# Results for nitrogen-doped crystals: distance to the site's neighbours and substitution energy

Calculated distance to the site's neighbours and substitution energy for 16 nitrogen-doped crystals are given in the table. The calculations used PET-OMat-S+D3(BJ) as implemented in UPET.

| crystal | crystal structure | defect | mean distance to neighbours (Å) | substitution energy (eV) |
|---|---|---|---|---|
| PtSnSe2S2 | P3m1 | N-doped, cell of 24 atoms | 2.19 | 3.6 |
| HgS | P3_221 | N-doped, cell of 24 atoms | 2.11 | 3.6 |
| SnSeS | P3m1 | N-doped, cell of 36 atoms | 2.20 | 2.8 |
| ZnCdSeS | Pmm2 | N-doped, cell of 32 atoms | 2.07 | 2.8 |
| Zn2SeS | P6_3mc | N-doped, cell of 32 atoms | 1.98 | 2.6 |
| Ga4TeSe2S | P3m1 | N-doped, cell of 32 atoms | 1.96 | 2.2 |
| W4Se3S5 | P3m1 | N-doped, cell of 36 atoms | 2.04 | 1.9 |
| ZrHfTiS6 | P3m1 | N-doped, cell of 36 atoms | 2.07 | 1.5 |
| TiSnS4 | P-3m1 | N-doped, −0.8% biaxial strain in the (0001) plane, cell of 24 atoms | 1.95 | 1.5 |
| Mo2TeSe3 | P3m1 | N-doped, −1.5% biaxial strain in the (0001) plane, cell of 24 atoms | 1.99 | 1.4 |
| Al2SeS | P-6m2 | N-doped, cell of 32 atoms | 1.87 | 1.4 |
| WSeS | P-6m2 | N-doped, cell of 24 atoms | 2.04 | 1.2 |
| InAs | wurtzite | N-doped, cell of 36 atoms | 2.25 | 1.1 |
| GaInSbP | P3m1 | N-doped, cell of 32 atoms | 2.21 | 1.0 |
| GaAs | zinc blende | N-doped, cell of 32 atoms | 2.05 | 0.6 |
| Ti2CO2 | I-4m2 | N-doped, cell of 25 atoms | 2.02 | -2.7 |

In this set of crystals, the distance to the site's neighbours and the substitution energy do not appear to be related in any clear way. These are neutral defects. Their energies correspond to atoms being exchanged with the pure elements.